For 8 crystals that contain nickel, the volume per atom and density were calculated with PET-OMat-S. The program used was UPET. The table below shows the results. The column with the mean atomic mass was not calculated. It is obtained from the formula of each crystal.

```
crystal           mean atomic mass (u)  volume per atom (Å³)  density (g/cm³)
ScNi5 (P6/mmm)                    56.4                12.771            7.334
NiPdRu6Si4 (Pm)                   73.7                13.132            9.314
AlNiRuW (F-43m)                   92.6                13.604           11.309
NiPt7Si8 (Pm)                    103.1                14.937           11.457
NiGe (R-3m)                       65.7                13.350            8.167
NiRuSi2 (P2_1)                    54.0                12.254            7.316
NiSnBi2O8 (C2/m)                  60.3                13.634            7.342
Y2Ni12As7 (P-6)                   67.0                13.823            8.046
```

- When the crystals are compared by density, those with a higher density mostly also have a higher mean atomic mass.
- The tendency does not hold for NiGe and Y2Ni12As7. For NiGe, the density is 8.167 g/cm³ and the mean atomic mass is 65.7 u. For Y2Ni12As7, they are 8.046 g/cm³ and 67.0 u. So NiGe has the higher density but the lower mean atomic mass.
- Of all crystals in the table, NiPt7Si8 has the highest density and NiRuSi2 the lowest.